This table records the calculated formation energy and mean nearest-neighbour distance for 15 crystals of space group P4/mmm that contain ruthenium. All calculations were done with SevenNet-0 in SevenNet 0.13.0. These calculations did not show whether all of these crystals can be made, and some of them exist only on paper.

<table>
<tr><th>crystal</th><th>formation energy (eV/atom)</th><th>mean nearest-neighbour distance (Å)</th></tr>
<tr><td>La2TiRuO6</td><td>−2.656</td><td>2.12</td></tr>
<tr><td>Sr2HfRuO6</td><td>−2.575</td><td>2.18</td></tr>
<tr><td>Sr2ZrRuO6</td><td>−2.484</td><td>2.18</td></tr>
<tr><td>Ca2HfRuO6</td><td>−2.471</td><td>2.15</td></tr>
<tr><td>Sr2NbRuO6</td><td>−2.356</td><td>2.15</td></tr>
<tr><td>Ce2InRuO6</td><td>−1.974</td><td>2.17</td></tr>
<tr><td>BaSr2Ru3O9</td><td>−1.765</td><td>2.16</td></tr>
<tr><td>BaSrRu2O6</td><td>−1.763</td><td>2.17</td></tr>
<tr><td>Ru2SnPb3O9</td><td>−1.080</td><td>2.17</td></tr>
<tr><td>TiAlRu2</td><td>−0.820</td><td>2.63</td></tr>
<tr><td>Ti4AlRu5</td><td>−0.808</td><td>2.62</td></tr>
<tr><td>Al3NiRu2</td><td>−0.750</td><td>2.54</td></tr>
<tr><td>Al4Co3Ru</td><td>−0.661</td><td>2.49</td></tr>
<tr><td>CoRuSi4</td><td>−0.434</td><td>2.35</td></tr>
<tr><td>IrRu</td><td>−0.031</td><td>2.71</td></tr>
</table>

IrRu gave the highest formation energy of all the crystals listed (−0.031 eV/atom), and La2TiRuO6 gave the lowest formation energy (−2.656 eV/atom). Crystals with a larger mean nearest-neighbour distance mostly had a higher formation energy as well. Against this tendency, Sr2HfRuO6 had a larger mean nearest-neighbour distance than BaSr2Ru3O9 (2.18 Å against 2.16 Å) but a formation energy that was lower (−2.575 eV/atom against −1.765 eV/atom). With a mean nearest-neighbour distance of 2.18 Å for Sr2HfRuO6 and 2.17 Å for Ru2SnPb3O9, the two crystals were close in mean nearest-neighbour distance, yet their formation energy came out clearly apart, at −2.575 eV/atom and −1.080 eV/atom. Splitting the table gave a mean formation energy of −2.125 eV/atom for the 9 crystals that contain oxygen and of −0.584 eV/atom for the rest.